In the table, calculated values of the density, elastic constant C11 and bulk modulus are given for 16 crystals that contain nitrogen. The calculations were performed with UPET 0.3.1 at the PET-OMat-S level. Such calculations leave open whether all of these crystals can be produced, and some of them exist only on paper.

| crystal | density (g/cm³) | C11 (GPa) | bulk modulus (GPa) |
|---|---|---|---|
| WMo2N3 (P-6m2) | 11.3 | 554.7 | 348.3 |
| TaMo3N4 (R-3m) | 10.5 | 402.7 | 313.5 |
| TiNb2MoN4 (P3m1) | 7.6 | 519.5 | 301.1 |
| HfMo2CN2 (P3m1) | 10.5 | 455.2 | 279.0 |
| HfNb3N4 (R-3m) | 9.5 | 393.4 | 269.6 |
| Ti2TaC2N (P-3m1) | 8.4 | 481.6 | 264.8 |
| ZrTi2WN4 (P-3m1) | 8.4 | 424.6 | 264.4 |
| TaNbGa2N4 (P-6m2) | 9.4 | 518.5 | 263.1 |
| VCrN2 (P4/mmm) | 6.2 | 408.9 | 262.6 |
| TiCrMoN3 (P3m1) | 6.9 | 386.4 | 253.4 |
| ZrTiNbN3 (I4mm) | 6.9 | 438.7 | 247.1 |
| Zr2NbCN2 (I4mm) | 7.2 | 428.2 | 245.0 |
| AlGa2N3 (P-3m1) | 6.2 | 460.7 | 213.3 |
| AlGa2In3N6 (P3m1) | 6.0 | 241.0 | 140.7 |
| Li12ReMoN8 (P-4m2) | 3.6 | 179.1 | 78.2 |
| Mg4N (Pm-3m) | 2.2 | 93.1 | 59.2 |

The density and the bulk modulus are found to rise together in most cases. Not every pair fits. For TaNbGa2N4 the density is 9.4 g/cm³ and the bulk modulus is 263.1 GPa. For TiNb2MoN4 they are 7.6 g/cm³ and 301.1 GPa. The bulk modulus of TaNbGa2N4 is lower, although its density is higher. An exception is likewise recorded for Zr2NbCN2 relative to VCrN2. The higher density belongs to Zr2NbCN2, at 7.2 g/cm³ against 6.2 g/cm³, yet a bulk modulus of 245.0 GPa is obtained for Zr2NbCN2, which is lower than the 262.6 GPa of VCrN2. Of all entries, WMo2N3 has the highest bulk modulus and Mg4N the lowest, with 348.3 GPa and 59.2 GPa respectively.